Crystals that contain oxygen: mean nearest-neighbour distance and band gap

Using VASP with r2SCAN+rVV10, we calculated the mean nearest-neighbour distance and band gap of 10 crystals that contain oxygen. The table summarises these values. The mean atomic mass follows from the formula and does not depend on the calculations.

```
crystal     structure  mean nearest-neighbour distance (Å)  band gap (eV)  mean atomic mass (u)
ZrTiGe2O8       I-4m2                                 1.81           3.19                 34.36
NiO            P4/nmm                                 1.88           0.00                 37.35
ReO3        ReO3 type                                 1.88           0.00                 58.55
TeO2             Aea2                                 1.91           0.00                 53.20
Co3PdPt2O6       C2/m                                 1.92           0.00                 64.11
SnO2         P4_2/nmc                                 2.02           1.69                 50.24
Sn3O4          P2_1/c                                 2.07           2.04                 60.02
ZrO2           rutile                                 2.10           4.10                 41.07
NbFePb2O6      P4/mmm                                 2.12           0.00                 65.91
KHf2BiO6        Fm-3m                                 2.21           1.36                 70.11
```

KHf2BiO6 has the largest mean nearest-neighbour distance of the table, 2.21 Å. At the other end is ZrTiGe2O8, with 1.81 Å. Crystals with a higher mean atomic mass mostly have a larger mean nearest-neighbour distance as well, although this is a tendency rather than a strict rule. An exception appears with ReO3 and ZrO2. The mean nearest-neighbour distance of ReO3 is smaller (1.88 Å, against 2.10 Å for ZrO2), even though ReO3 has the higher mean atomic mass (58.55 u, against 41.07 u).